# Computed mean nearest-neighbour distance and electron affinity of films that contain boron

The table holds calculated mean nearest-neighbour distance and electron affinity. It covers 9 films that contain boron. The method is LDA, and the program is VASP.

```
crystal        crystal structure   film  mean nearest-neighbour distance (Å)  electron affinity (eV)
BP(110)              zinc blende  7.9 Å                                 1.91                     5.4
GaBP2(11-20)                 R3m  5.2 Å                                 1.99                     4.2
BN(11-20)               wurtzite  7.7 Å                                 1.49                     3.0
GaB2AsN2(010)                 Cm  7.5 Å                                 1.67                     4.3
InBP2(11-20)                 R3m  7.2 Å                                 2.07                     4.7
LiBSe2(11-20)               P3m1  8.8 Å                                 2.08                     3.4
B2PN(11-20)                  R3m  7.2 Å                                 1.62                     5.1
InBAs2(11-20)                R3m  3.8 Å                                 2.13                     4.4
B3PN2(100)                  Imm2  6.9 Å                                 1.59                     4.7
```

- The electron affinity ranges from 3.0 eV for BN(11-20) to 5.4 eV for BP(110).
- The electron affinities and the mean nearest-neighbour distances in this table are not clearly related.
- The 5 crystals that contain phosphorus have a mean electron affinity of 4.8 eV. The others have a mean of 3.8 eV.